Here we look at 8 crystals of space group P3m1. For each one, the density and mean nearest-neighbour distance were computed with PBEsol, using the unnamed plane-wave code, and the results are collected in the table.

```
crystal,density (g/cm³),mean nearest-neighbour distance (Å)
MoSi3C4,4.35,1.90
SiGe2Pb,6.06,2.49
Al3SbAsN,4.04,2.23
V6Ge7Pb2C,6.91,2.42
TiMoC2,6.04,2.04
Sc4InBP6,3.15,2.41
AgHgI2,6.17,2.85
CuAgIr,14.35,2.62
```

There is a tendency here, though not a strict law. A higher density generally goes with a larger mean nearest-neighbour distance. Not every pair follows this rule. MoSi3C4 has a higher density than Sc4InBP6 (4.35 g/cm³ against 3.15 g/cm³), yet its mean nearest-neighbour distance is smaller: 1.90 Å against 2.41 Å. For mean nearest-neighbour distance, the table runs from 1.90 Å for MoSi3C4 up to 2.85 Å for AgHgI2.